## A table of computed minimum direct gap and electron affinity for sheets that contain oxygen

We report the minimum direct gap and electron affinity of 8 sheets that contain oxygen. All values were computed with PBE+D3 in GPAW. Before computing these properties, we relaxed each structure with PBE+D3(BJ).

```
crystal           form  minimum direct gap (eV)  electron affinity (eV)
CuAuO4F2      2 layers                      1.0                    5.97
SnPbO2        4 layers                      1.6                    2.66
SnO           4 layers                      1.8                    3.94
Hg2SiO4   single layer                      2.9                    3.82
MgZnH4O4      3 layers                      2.9                    0.93
As2O3         2 layers                      4.1                    1.72
Li2TeO3   single layer                      4.2                    1.50
AlHO2         3 layers                      4.5                    1.23
```

In most cases, the crystals with a larger minimum direct gap have a smaller electron affinity. Li2TeO3 and MgZnH4O4 form an exception. Li2TeO3 leads in minimum direct gap, with 4.2 eV against 2.9 eV. Its electron affinity is larger nonetheless, with 1.50 eV against 0.93 eV.